# Band gap and mean nearest-neighbour distance of crystals that contain magnesium

The table below lists the band gap and mean nearest-neighbour distance of 10 crystals that contain magnesium. All values were calculated with PBEsol in VASP.

```
crystal      structure  band gap (eV)  mean nearest-neighbour distance (Å)
Mg2CuSn          F-43m            0.0                                 2.91
BaMgBiCl        P4/nmm            0.0                                 2.73
Mg8TeSeS6           Pm            1.9                                 2.47
Mg3Ge           P6_3/m            0.0                                 2.79
MgCdCuO3          Cmcm            0.0                                 2.01
Mg2GeO4         spinel            3.2                                 1.87
Li3Mg2In2Ni      P-4m2            0.0                                 2.75
MgZn3Te4            Cm            1.3                                 2.65
MgVAsO6             Cm            2.2                                 1.74
MgCdSeS             Pc            1.6                                 2.49
```

Splitting the table into the 3 crystals that contain oxygen and the rest gave a mean band gap of 1.8 eV for the first group and 0.7 eV for the second. When the crystals were compared, those with a larger band gap mostly had a smaller mean nearest-neighbour distance. MgZn3Te4 and MgCdCuO3 went against this. With 1.3 eV, MgZn3Te4 had a larger band gap than MgCdCuO3, which had 0.0 eV. Even so, the mean nearest-neighbour distance of MgZn3Te4, 2.65 Å, was larger than that of MgCdCuO3, 2.01 Å.